# Table of calculated band gap, effective electron mass and effective hole mass: crystals of two elements

The table collects the calculated band gap, effective electron mass and effective hole mass of 8 crystals of two elements, obtained with TASK as implemented in GPAW 26.7.0. The crystal structures had previously been relaxed with r2SCAN.

| crystal | structure | band gap (eV) | electron mass (mₑ) | hole mass (mₑ) |
|---|---|---|---|---|
| ScN | P6_3/mmc | 1.278 | 0.441 | 0.4 |
| ZnP2 | P2_1/c | 1.344 | 0.360 | 0.4 |
| BP | zinc blende | 1.494 | 0.291 | 0.2 |
| BAs | zinc blende | 1.593 | 0.273 | 0.2 |
| SrS | rock salt | 4.051 | 0.432 | 0.7 |
| TlCl | rock salt | 4.246 | 0.406 | 0.5 |
| NaCl | rock salt | 8.795 | 0.445 | 1.8 |
| LiCl | rock salt | 9.453 | 0.460 | 1.2 |

The largest band gap in the table is found for LiCl (9.453 eV), and the smallest band gap for ScN (1.278 eV). In most cases, the effective hole mass is larger where the band gap is larger. The tendency does not hold for BP and ScN. With a band gap of 1.494 eV, BP exceeds ScN (1.278 eV), but its effective hole mass, 0.2 mₑ, is smaller than that of ScN, 0.4 mₑ. The tendency is also broken by BAs and ZnP2. The band gap of BAs (1.593 eV) is larger than that of ZnP2 (1.344 eV), but the effective hole mass of BAs (0.2 mₑ) is smaller than the 0.4 mₑ reported for ZnP2. When the table is divided into the 3 crystals that contain chlorine and the others, mean band gaps of 7.498 eV and 1.952 eV are found, respectively.